For 9 crystals of space group Pmm2, the shear modulus, bulk modulus, formation energy and volume per atom were computed with PET-OMat-S in UPET 0.3.1, and the results appear in the table.

```
crystal      shear modulus (GPa)  bulk modulus (GPa)  formation energy (eV/atom)  volume per atom (Å³)
Hf3Nb5N8                     157                 295                     -1.3372                 11.19
Ti2TaNi6Pt3                   90                 211                     -0.5356                 13.23
MnCrNi2As2                    26                 110                     -0.1413                 13.31
Fe2CoPt                       69                 138                     -0.1013                 12.68
In4BiSb2P                     19                  39                     -0.0692                 34.66
Co4Cu5Pt3                     57                 176                      0.0433                 12.73
Co3Ni2Cu3                     71                 179                      0.0997                 11.16
Ge5Pb3                        12                  39                      0.2220                 30.76
Si5Ge2PbC4                    71                 123                      0.4063                 14.87
```

- At one end of the range was In4BiSb2P, with a volume per atom of 34.66 Å³. At the other was Co3Ni2Cu3, with 11.16 Å³.
- Where the bulk modulus was higher, the volume per atom was usually smaller.
- One exception was Ti2TaNi6Pt3 compared with Fe2CoPt. Its bulk modulus was higher, at 211 GPa versus 138 GPa, but its volume per atom, at 13.23 Å³, was larger than the 12.68 Å³ of Fe2CoPt.

Whether every one of these crystals could be made was not something the calculations could answer. Some were known only on paper.